### The volume per atom and density of crystals that contain tin

We calculated the volume per atom and density for 6 crystals that contain tin with RPBE in Quantum ESPRESSO, and the results are listed below. The mean atomic mass in the table is not a result of the calculations. It follows directly from the chemical formula.

```
crystal,structure,volume per atom (Å³),density (g/cm³),mean atomic mass (u)
InPtSn,half-Heusler,23.26,10.20,143
LaFePtSn2,I-4m2,23.78,8.76,125
Sn3C,P3m1,25.49,5.99,92
Co2AgSn,Heusler,15.28,9.36,86
Ni2AgSn,Heusler,15.34,9.31,86
Si2Sn,Imma,25.28,3.83,58
```

As a general tendency, the volume per atom is smaller where the density is higher. Here is one case that does not fit: the density is 10.20 g/cm³ for InPtSn and 9.36 g/cm³ for Co2AgSn, while the volume per atom is 23.26 Å³ for InPtSn and 15.28 Å³ for Co2AgSn, so InPtSn has the larger volume per atom of the two. Why is InPtSn the denser of the two, even though it has the larger volume per atom? Its atoms are heavier on average, 143 u against 86 u for Co2AgSn. Density is the mean atomic mass divided by the volume per atom, so the heavier atoms more than make up for the extra room. The largest volume per atom belongs to Sn3C (25.49 Å³), and the smallest to Co2AgSn (15.28 Å³).